## Crystals of space group I4/mmm: density of states near the Fermi level, volume per atom and density

Using the unnamed code at the r2SCAN level, the density of states near the Fermi level, volume per atom and density were obtained for 7 crystals of space group I4/mmm. They are listed below.

\begin{tabular}{lrrr}
\hline
crystal & DOS within 0.2 eV of the Fermi level (states/eV per atom) & volume per atom (Å³) & density (g/cm³) \\
\hline
Zr3Ag & 1.15 & 21.287 & 7.4 \\
TaAl3 & 0.13 & 15.640 & 7.0 \\
Ir & 1.08 & 14.663 & 21.8 \\
WMo8 & 0.54 & 15.674 & 11.2 \\
TlNi2S2 & 0.88 & 18.232 & 7.0 \\
Sr2Ti2Sb2OF2 & 0.39 & 19.661 & 5.3 \\
Pd2Pt & 1.88 & 15.012 & 15.0 \\
\hline
\end{tabular}

The extremes of density of states near the Fermi level are Pd2Pt with 1.88 states/eV per atom and TaAl3 with 0.13 states/eV per atom. On the whole, the density of states near the Fermi level is higher where the density is higher. Compare TaAl3 with Sr2Ti2Sb2OF2: the density is 7.0 g/cm³ and 5.3 g/cm³ respectively, so TaAl3 has the higher density, yet its density of states near the Fermi level is lower (0.13 states/eV per atom against 0.39 states/eV per atom).